# Minimum optical phonon frequency and Poisson's ratio of crystals that contain sulfur

For 10 crystals that contain sulfur, the minimum optical phonon frequency and Poisson's ratio were obtained from PBEsol calculations carried out in VASP, and the results are compiled below.

| crystal | min. optical phonon at Γ (cm⁻¹) | Poisson's ratio |
|---|---|---|
| MgPbS2 (R-3m) | 84.99 | 0.2769 |
| Al2Se2S (Imm2) | 84.84 | 0.2314 |
| BeCd3Se2S2 (Cmm2) | 47.91 | 0.3414 |
| Na3TaS4 (P-43m) | 42.30 | 0.3079 |
| CsKMgS2 (P-4m2) | 42.13 | 0.3690 |
| CaMoS4 (I4_1/a) | 24.19 | 0.3664 |
| Hg2TeS (I-42d) | 20.84 | 0.3667 |
| Cd5HgSe3S3 (P3m1) | 17.15 | 0.3703 |
| ZnCS3 (R-3c) | -56.17 | 0.3187 |
| Ge4TeSe2S (Pmmm) | -118.94 | 0.2074 |

No clear relation between Poisson's ratio and minimum optical phonon frequency is apparent in this set. The Poisson's ratios range from 0.2074 for Ge4TeSe2S to 0.3703 for Cd5HgSe3S3.

Negative entries in the table denote imaginary phonon frequencies, which indicate that the structure is not stable in this form.